The table lists lattice parameter a and bulk modulus for 15 crystals with the half-Heusler structure, calculated with SevenNet-0 in SevenNet 0.13.0.

```
crystal  a (Å)  bulk modulus (GPa)
KInRh    6.828                  42
KInIr    6.823                  42
MgCuBi   6.457                  58
LuNiSb   6.269                 100
ScNiSb   6.125                  97
TiRhAs   5.919                 147
TiFeSb   5.911                 131
ZrCoAs   5.870                 144
NiGeAs   5.815                 114
TiAlCu   5.810                 107
HfNiSi   5.805                 152
HfCoSi   5.775                 167
PdPtSi   5.739                 180
CoMoSi   5.528                 183
VNiSi    5.463                 171
```

There is a tendency for the bulk modulus to be lower in crystals whose lattice parameter a is larger. Compare TiRhAs with TiAlCu. With 5.919 Å, TiRhAs has a larger lattice parameter a than TiAlCu (5.810 Å), and still its bulk modulus of 147 GPa is higher than that of TiAlCu, which is 107 GPa. Of the crystals in the table, 5 contain silicon. Their mean bulk modulus is 171 GPa, and that of the others is 98 GPa. The lattice parameter a hardly differs between TiAlCu and HfCoSi, at 5.810 Å and 5.775 Å, while the bulk modulus is 107 GPa for TiAlCu and 167 GPa for HfCoSi.